This table holds 14 crystals that contain tellurium. For each one it gives the elastic constant C11, density and volume per atom, as calculated with PBE+D3(BJ) in GPAW.

| crystal | structure | C11 (GPa) | density (g/cm³) | volume per atom (Å³) |
|---|---|---|---|---|
| InTe | R3m | 53.64 | 5.79 | 34.749 |
| GaTe | P6_3mc | 73.28 | 5.48 | 29.880 |
| ZrTe2 | CdI2 type | 75.58 | 6.82 | 28.116 |
| Ga3InTeSe3 | P3m1 | 77.56 | 5.30 | 26.950 |
| Ga2TeSe | P-3m1 | 80.63 | 5.28 | 27.228 |
| Ga2TeSe | P-6m2 | 80.72 | 5.26 | 27.289 |
| BiSbTe2Se | R3m | 83.47 | 7.25 | 30.461 |
| Al4Te2SeS | P3m1 | 83.51 | 3.71 | 26.512 |
| Al4TeSe2S | P3m1 | 90.46 | 3.52 | 25.115 |
| MoTeSe | P-6m2 | 161.04 | 7.71 | 21.724 |
| WTeSe | P-6m2 | 172.65 | 9.89 | 21.842 |
| PtTeSe | P3m1 | 176.39 | 10.26 | 21.670 |
| WMoTe2S2 | P-6m2 | 179.26 | 8.13 | 20.389 |
| MoTeS | P6_3mc | 181.35 | 7.01 | 20.172 |

Of all crystals here, MoTeS has the highest elastic constant C11. Its value is 181.35 GPa. The lowest elastic constant C11 belongs to InTe, with 53.64 GPa. In most cases, a crystal with a higher elastic constant C11 has a smaller volume per atom. This is a tendency, not a law.

Ga3InTeSe3 and BiSbTe2Se are a counterexample. With 83.47 GPa against 77.56 GPa, BiSbTe2Se has the higher elastic constant C11. But its volume per atom is larger: 30.461 Å³, against 26.950 Å³ for Ga3InTeSe3. Split the table in two. The 3 crystals that contain molybdenum have a mean elastic constant C11 of 173.88 GPa. The remaining ones average 95.26 GPa.